Computed formation energy, transverse speed of sound, elastic constant C44 and elastic constant C12 of crystals that contain tin

Calculations with PET-OMAD-S in UPET 0.3.1 supplied the formation energy, transverse speed of sound, elastic constant C44 and elastic constant C12 of the 8 crystals that contain tin shown in the table.

| crystal | structure | formation energy (eV/atom) | transverse speed of sound (km/s) | C44 (GPa) | C12 (GPa) |
|---|---|---|---|---|---|
| Si13Sn | R3 | 0.0310 | 4.07 | 41.09 | 52.82 |
| Be2GeSnP4 | I-4 | −0.2469 | 3.65 | 62.65 | 55.77 |
| Si2Ge3SnN8 | R-3m | −0.3143 | 5.38 | 161.92 | 124.10 |
| GeSn2S3 | P-3m1 | −0.3918 | 2.38 | 51.53 | 32.36 |
| SrMg2InSn | I4mm | −0.4060 | 2.20 | 26.53 | 27.30 |
| Zr3Sn | Pm-3n | −0.4292 | 2.07 | 20.34 | 53.42 |
| LuAuSn | half-Heusler | −0.8158 | 1.82 | 39.93 | 66.91 |
| LuPd2Sn | Heusler | −0.8949 | 1.64 | 47.13 | 109.21 |

Crystals with a higher transverse speed of sound generally have a higher formation energy as well. Take Si2Ge3SnN8 and Si13Sn. The transverse speed of sound of Si2Ge3SnN8 is higher, 5.38 km/s against 4.07 km/s, but its formation energy, −0.3143 eV/atom, is lower than that of Si13Sn, 0.0310 eV/atom. Of all entries, the highest formation energy belongs to Si13Sn (0.0310 eV/atom) and the lowest formation energy to LuPd2Sn (−0.8949 eV/atom).